This table holds calculated values, not measured ones: the net spin moments per atom of 7 crystals that contain cobalt, obtained with GAM in VASP 6.6.1. Before these calculations, I relaxed the crystal structures with r2SCAN. The mean atomic mass is not a result of the calculations. It follows from the formula.

| crystal | structure | net moment per atom (μB) | mean atomic mass (u) |
|---|---|---|---|
| Mn3GaCo4 | I4/mmm | 1.87 | 58.8 |
| V3GaCo4 | I4/mmm | 0.74 | 57.3 |
| ScFeCo | Imma | 1.06 | 53.2 |
| YFeCo | Imma | 1.08 | 67.9 |
| LaFeCo | Imma | 1.03 | 84.6 |
| V2MnGaCo4 | I4mm | 0.99 | 57.8 |
| ZrFeCo | Imma | 1.01 | 68.7 |

- As far as this table goes, the mean atomic mass does not follow the net spin moment per atom in any recognisable way.
- Going down a group does not change the net spin moment per atom in one direction here: ScFeCo 1.06 μB, YFeCo 1.08 μB, LaFeCo 1.03 μB.
- I find almost the same net spin moment per atom for ScFeCo and YFeCo, 1.06 μB against 1.08 μB, while the mean atomic mass differs clearly: 53.2 u against 67.9 u.
- The largest net spin moment per atom in the table belongs to Mn3GaCo4, at 1.87 μB, and the smallest to V3GaCo4, at 0.74 μB.